## A table of minimum direct gap, electron affinity and ionisation energy for sheets that contain sulfur

The table lists the minimum direct gap, electron affinity and ionisation energy of 15 sheets that contain sulfur. All values were calculated with vdW-DF-cx in SIESTA. The structures come from an earlier relaxation with PBE+D3(BJ).

```
crystal,form,minimum direct gap (eV),electron affinity (eV),ionisation energy (eV)
ZrHfS4,single layer,1.048,5.3,6.3
Ti2Sn3S10,2 layers,0.823,5.7,6.4
W2MoS6,single layer,1.857,4.1,6.0
WMoS4,single layer,1.835,4.2,6.0
In2SeS,single layer,1.866,4.3,6.1
Sn2SeS3,3 layers,1.232,5.3,6.4
ZrHf3S8,single layer,1.085,5.2,6.3
MoSeS,2 layers,1.668,3.8,4.7
InS,single layer,2.030,4.3,6.3
Ga3SeS2,single layer,2.460,3.7,6.0
SnS2,3 layers,1.689,5.3,6.7
Hf2TiSnS8,single layer,0.858,5.8,6.4
Sn5Se3S7,single layer,0.963,5.3,6.2
HfS2,2 layers,1.934,5.2,6.3
WS2,single layer,1.965,3.8,5.8
```

The minimum direct gap is largest for Ga3SeS2, at 2.460 eV, and smallest for Ti2Sn3S10, at 0.823 eV. Crystals with a larger minimum direct gap tend to have a smaller electron affinity. An exception is HfS2. Its minimum direct gap of 1.934 eV is larger than the 1.668 eV of MoSeS. Its electron affinity of 5.2 eV is larger than the 3.8 eV of MoSeS. HfS2 and WS2 nearly match in minimum direct gap: 1.934 eV against 1.965 eV. In electron affinity they do not: 5.2 eV against 3.8 eV. On average, the minimum direct gap is 1.113 eV for the 5 crystals that contain tin. For the rest, it is 1.775 eV.